**Calculated Poisson's ratio and density of crystals that contain iron**

This table covers 6 crystals that contain iron. For each of them it gives the Poisson's ratio and density. The values come from LDA calculations run in GPAW.

```
crystal     structure  Poisson's ratio  density (g/cm³)
AlFe        CsCl type           0.2593              6.1
FeAs2            Pnnm           0.1947              7.9
AlFe2Sn       Heusler           0.2826              8.5
FeNi3      Cu3Au type           0.2981              9.4
MnFe2       CdI2 type           0.2716              9.4
Cs2NaFeF6       Fm-3m           0.2893              5.0
```

In this table, the Poisson's ratio does not follow the density in any clear way.